# Results for crystals that contain sodium: mean nearest-neighbour distance, band gap and density

Calculated values of mean nearest-neighbour distance, band gap and density follow for 7 crystals that contain sodium. Method: PBEsol. Program: Quantum ESPRESSO. Note on the mass column: it is taken from the formula and was not calculated.

| crystal | mean nearest-neighbour distance (Å) | band gap (eV) | density (g/cm³) | mean atomic mass (u) |
|---|---|---|---|---|
| NaAuSe (P4/nmm) | 2.86 | 0.000 | 7.90 | 99.6 |
| NaSr2AuO4 (P4/mmm) | 2.19 | 1.498 | 6.55 | 57.4 |
| NaBr (CsCl type) | 3.17 | 2.907 | 3.47 | 51.4 |
| Na4IrO4 (I4/m) | 2.08 | 0.000 | 4.88 | 38.7 |
| NaNbN2 (R-3m) | 2.20 | 1.009 | 5.07 | 36.0 |
| Na4SeS (P4/mmm) | 2.86 | 2.167 | 2.30 | 33.8 |
| Na3Li2F5 (I4/mmm) | 2.05 | 6.330 | 2.69 | 17.8 |

The trend is negative. Crystals whose density is higher usually show a smaller band gap. NaSr2AuO4 and Na4IrO4 go against this. NaSr2AuO4 has the higher density (6.55 g/cm³ against 4.88 g/cm³), yet its band gap is larger: 1.498 eV against 0.000 eV.